Below are the formation energy, density and mean nearest-neighbour distance for 14 crystals that contain mercury, calculated with r2SCAN+rVV10 as implemented in VASP. The mean atomic mass is included for reference and follows from the formula, not from any calculation.

```
crystal         structure  formation energy (eV/atom)  density (g/cm³)  mean nearest-neighbour distance (Å)  mean atomic mass (u)
Hg2WO4               C2/c                     -1.5087            9.568                               1.9357                  92.7
HgSnSe2             P-6m2                     -0.1074            5.671                               2.6734                 119.3
CrHg2O4              C2/c                     -1.1604            7.638                               1.8113                  73.9
Hg4SnTeS4             R3m                     -0.1766            8.602                               2.7562                 117.7
CdHgI4              P-4m2                     -0.7593            5.572                               2.8183                 136.8
HgPbS2              P-6m2                     -0.2070            6.095                               2.5780                 118.0
LiHgAs       half-Heusler                     -0.3741            7.537                               2.7238                  94.2
HgPbTe2             P-4m2                     -0.1306            6.730                               2.9235                 165.7
HgPbS2                R3m                     -0.3891            7.343                               2.5968                 118.0
CdHgS2                R3m                     -0.3685            6.640                               2.5220                  94.3
Ga2HgS4               I-4                     -0.7239            4.963                               2.3207                  66.9
Hg3Bi2S2Cl8          C2/m                     -0.9290            5.713                               2.5905                  91.2
CdHgBr4             P-4m2                     -0.9226            5.356                               2.6359                 105.4
Ga2HgSe4              I-4                     -0.5893            6.079                               2.4528                  93.7
```

There is a general tendency for the mean nearest-neighbour distance to be larger where the mean atomic mass is higher, with some exceptions. This does not hold for HgPbS2 (P-6m2) and LiHgAs: the mean atomic mass of HgPbS2 (P-6m2) is higher (118.0 u compared with 94.2 u), but its mean nearest-neighbour distance is smaller, 2.5780 Å against 2.7238 Å. For Hg2WO4 and LiHgAs the mean atomic mass is practically the same (92.7 u and 94.2 u), whereas the mean nearest-neighbour distance comes out at 1.9357 Å and 2.7238 Å respectively. The mean nearest-neighbour distance is largest for HgPbTe2, at 2.9235 Å, and smallest for CrHg2O4, at 1.8113 Å.